### Computed linear thermal expansion coefficient at 300 K, maximum zone-centre phonon frequency without LO shift, elastic constant C12 and volume per atom of crystals with the half-Heusler structure that contain bismuth

The table lists the linear thermal expansion coefficient at 300 K, maximum zone-centre phonon frequency without LO shift, elastic constant C12 and volume per atom of 12 crystals with the half-Heusler structure that contain bismuth, which we calculate with PBEsol in VASP 6.6.1.

```json
[
  {"crystal": "NbFeBi", "linear thermal expansion at 300 K (×10⁻⁶/K)": 8, "max. phonon at Γ, no LO shift (cm⁻¹)": 249.5, "C12 (GPa)": 95.43, "volume per atom (Å³)": 18.1},
  {"crystal": "MgNiBi", "linear thermal expansion at 300 K (×10⁻⁶/K)": 15, "max. phonon at Γ, no LO shift (cm⁻¹)": 230.9, "C12 (GPa)": 47.38, "volume per atom (Å³)": 19.7},
  {"crystal": "ScNiBi", "linear thermal expansion at 300 K (×10⁻⁶/K)": 11, "max. phonon at Γ, no LO shift (cm⁻¹)": 224.1, "C12 (GPa)": 57.23, "volume per atom (Å³)": 19.5},
  {"crystal": "ZrCoBi", "linear thermal expansion at 300 K (×10⁻⁶/K)": 8, "max. phonon at Γ, no LO shift (cm⁻¹)": 222.6, "C12 (GPa)": 70.39, "volume per atom (Å³)": 19.3},
  {"crystal": "MgPdBi", "linear thermal expansion at 300 K (×10⁻⁶/K)": 13, "max. phonon at Γ, no LO shift (cm⁻¹)": 202.7, "C12 (GPa)": 62.28, "volume per atom (Å³)": 22.2},
  {"crystal": "YNiBi", "linear thermal expansion at 300 K (×10⁻⁶/K)": 11, "max. phonon at Γ, no LO shift (cm⁻¹)": 185.2, "C12 (GPa)": 43.22, "volume per atom (Å³)": 21.7},
  {"crystal": "LuNiBi", "linear thermal expansion at 300 K (×10⁻⁶/K)": 11, "max. phonon at Γ, no LO shift (cm⁻¹)": 181.4, "C12 (GPa)": 49.66, "volume per atom (Å³)": 20.9},
  {"crystal": "CaAuBi", "linear thermal expansion at 300 K (×10⁻⁶/K)": 16, "max. phonon at Γ, no LO shift (cm⁻¹)": 178.5, "C12 (GPa)": 42.74, "volume per atom (Å³)": 26.8},
  {"crystal": "YPtBi", "linear thermal expansion at 300 K (×10⁻⁶/K)": 10, "max. phonon at Γ, no LO shift (cm⁻¹)": 164.0, "C12 (GPa)": 68.68, "volume per atom (Å³)": 24.5},
  {"crystal": "YPdBi", "linear thermal expansion at 300 K (×10⁻⁶/K)": 11, "max. phonon at Γ, no LO shift (cm⁻¹)": 162.9, "C12 (GPa)": 61.27, "volume per atom (Å³)": 24.2},
  {"crystal": "MgAgBi", "linear thermal expansion at 300 K (×10⁻⁶/K)": 17, "max. phonon at Γ, no LO shift (cm⁻¹)": 162.6, "C12 (GPa)": 51.97, "volume per atom (Å³)": 24.3},
  {"crystal": "InNiBi", "linear thermal expansion at 300 K (×10⁻⁶/K)": 16, "max. phonon at Γ, no LO shift (cm⁻¹)": 145.4, "C12 (GPa)": 55.64, "volume per atom (Å³)": 21.3}
]
```

At 95.43 GPa, the elastic constant C12 of NbFeBi exceeds that of every other crystal here, and at 42.74 GPa, the elastic constant C12 of CaAuBi falls below all the rest. Crystals with a larger linear thermal expansion coefficient at 300 K mostly have a lower elastic constant C12. InNiBi and YNiBi run against this tendency: InNiBi has the larger linear thermal expansion coefficient at 300 K of the two (16 ×10⁻⁶/K against 11 ×10⁻⁶/K), yet its elastic constant C12, 55.64 GPa, is higher than that of YNiBi, 43.22 GPa. The tendency also fails for MgPdBi and LuNiBi. Here MgPdBi reaches 13 ×10⁻⁶/K in linear thermal expansion coefficient at 300 K against 11 ×10⁻⁶/K for LuNiBi, so its linear thermal expansion coefficient at 300 K is larger, yet its elastic constant C12 is higher, with 62.28 GPa against 49.66 GPa. For the 5 crystals that contain nickel, the mean elastic constant C12 is 50.63 GPa, while the remaining crystals average 64.68 GPa. Replacing the element by the next one down its group, as in YNiBi 43.22 GPa, YPdBi 61.27 GPa, YPtBi 68.68 GPa, increases the elastic constant C12 each time.